Below you find the effective electron mass and band gap for 6 crystals with the cubic perovskite structure. The numbers are calculated values. We used PW91 in FLEUR. The geometry of each crystal was relaxed earlier, using PBEsol. Mean atomic mass comes straight from the chemical formula, not from the calculations.

| crystal | electron mass (mₑ) | mean atomic mass (u) | band gap (eV) |
|---|---|---|---|
| HfPbO3 | 0.272 | 87 | 2.48 |
| PbZrO3 | 0.276 | 69 | 2.45 |
| CsCdF3 | 0.408 | 60 | 3.40 |
| YAlO3 | 0.460 | 33 | 2.91 |
| KMgF3 | 0.519 | 24 | 7.36 |
| LaAlO3 | 0.570 | 43 | 3.58 |

Compare the effective electron mass with the band gap. On the whole, a larger effective electron mass comes with a larger band gap. The tendency does not always hold. For PbZrO3 the effective electron mass is 0.276 mₑ, for HfPbO3 it is 0.272 mₑ. The band gap of PbZrO3 is 2.45 eV, which is smaller than the 2.48 eV of HfPbO3. KMgF3 has the largest band gap in the table, at 7.36 eV. PbZrO3 has the smallest band gap, at 2.45 eV.